## Computed values: gap between filled and empty levels and maximum atomic spin moment of point defects in crystals that contain oxygen

Here are 9 point defects in crystals that contain oxygen. For each one the table gives the gap between filled and empty levels and maximum atomic spin moment. These are calculated values, from r2SCAN0 runs in VASP. The structures were relaxed beforehand with PBE.

\begin{tabular}{lrrrr}
\hline
crystal & crystal structure & defect & gap between filled and empty levels (eV) & max. spin moment of an atom (μB) \\
\hline
Zr3HfO8 & Amm2 & Ta-doped, cell of 24 atoms & 2.353 & 0.7 \\
Si3GeO8 & Cmmm & Si vacancy (site 1 of 2), cell of 23 atoms & 1.891 & 0.7 \\
MgZn3O4 & R3m & Zn vacancy (site 3 of 3), cell of 31 atoms & 1.073 & 0.5 \\
GeO2 & P4\_2/mnm & P-doped, cell of 24 atoms & 2.360 & 0.5 \\
Y2TaNbO8 & C2 & Hf-doped, cell of 24 atoms & 0.000 & 0.4 \\
Al3GaO6 & R3 & 8.33\% Sn & 1.831 & 0.4 \\
Sr2CaO3 & P-3m1 & Ca vacancy, −2.4\% biaxial strain in the (0001) plane, cell of 23 atoms & 0.000 & 0.3 \\
AlGaO3 & C2/m & 25\% Mg & 0.000 & 0.2 \\
AlGaIn2O6 & P-6m2 & Hg-doped, cell of 30 atoms & 0.000 & 0.1 \\
\hline
\end{tabular}

Here maximum atomic spin moment and gap between filled and empty levels mostly rise together. A larger maximum atomic spin moment usually comes with a larger gap between filled and empty levels. The Si vacancy in Si3GeO8 is an exception. Its maximum atomic spin moment is larger than that of P-doped GeO2 (0.7 μB against 0.5 μB). Yet its gap between filled and empty levels is smaller: 1.891 eV against 2.360 eV.